Here are change in volume per atom, density of states near the Fermi level and distance to the site's neighbours for 9 point defects in crystals that contain zirconium. All values come from PBEsol calculations run in VASP 6.6.1.

| crystal | crystal structure | defect | change in volume (%) | DOS within 0.4 eV of the Fermi level (states/eV per atom) | mean distance to neighbours (Å) |
|---|---|---|---|---|---|
| ZrHf | WC type | Y-doped, −3% biaxial strain in the (0001) plane, cell of 36 atoms | 0.365 | 1.10 | 3.147 |
| ZrHfN2 | P-6m2 | 12.5% Se | 8.568 | 0.29 | 2.503 |
| ZrHf5N6 | P2/m | O-doped, cell of 24 atoms | 0.080 | 0.30 | 2.308 |
| Zr3C2 | R-3c | 8.33% Hf | -0.381 | 0.60 | 2.288 |
| Zr2CS | P6_3/mmc | 25% Hf | -1.008 | 0.22 | 2.271 |
| ZrN | Cmcm | 12.5% C, −1.5% biaxial strain in the (11-20) plane | 0.578 | 0.25 | 2.265 |
| ZrTa2C3 | C2/m | 12.5% W | -0.651 | 0.32 | 2.236 |
| Zr2Ti3N5 | I4/mmm | 10% C | 0.850 | 0.39 | 2.219 |
| ZrTiN2 | R-3m | Mo-doped, cell of 28 atoms | 0.198 | 0.40 | 2.204 |

In this table, density of states near the Fermi level and change in volume per atom don't show any clear relation. Y-doped ZrHf comes out with the highest density of states near the Fermi level, 1.10 states/eV per atom. The lowest density of states near the Fermi level belongs to Zr2CS with 25% Hf, at 0.22 states/eV per atom.